Band gap, volume per atom and density across crystals of three elements

Calculations with r2SCAN+D3(BJ)+SOC in the unnamed code supplied the band gap, volume per atom and density for the 11 crystals of three elements listed here. No calculation was needed for the mean atomic mass, which is fixed by the composition of each crystal.

```
crystal  structure  mean atomic mass (u)  band gap (eV)  volume per atom (Å³)  density (g/cm³)
Al2WMo5      P-4m2                 89.69            0.0                  15.0              9.9
InAg6Sn       Pmm2                110.09            0.0                  18.7              9.8
Bi2SO2        Pnnm                 96.40            0.9                  17.8              9.0
PdTeSe        P3m1                104.33            0.0                  21.9              7.9
LaRhSi       P2_13                 89.97            0.0                  21.4              7.0
InAlN2      Pmn2_1                 42.45            1.5                  12.6              5.6
Cd4Se3S        R3m                 89.83            1.0                  27.5              5.4
ZrHfS4       P-4m2                 66.33            1.2                  20.3              5.4
ScSiTe3      P-31m                 91.17            0.6                  30.5              5.0
ScSiSe3      P-31m                 61.99            1.4                  24.3              4.2
Mg4Se3S        R3m                 45.77            3.3                  24.9              3.0
```

For the 4 members of the table that contain sulfur, the mean band gap comes to 1.6 eV. The other crystals reach a mean of 0.5 eV. Where the mean atomic mass is higher, the band gap is generally smaller. The tendency does not hold everywhere. For Bi2SO2, the mean atomic mass is 96.40 u, above the 89.69 u of Al2WMo5, but the band gap of Bi2SO2, 0.9 eV, is larger than that of Al2WMo5, 0.0 eV.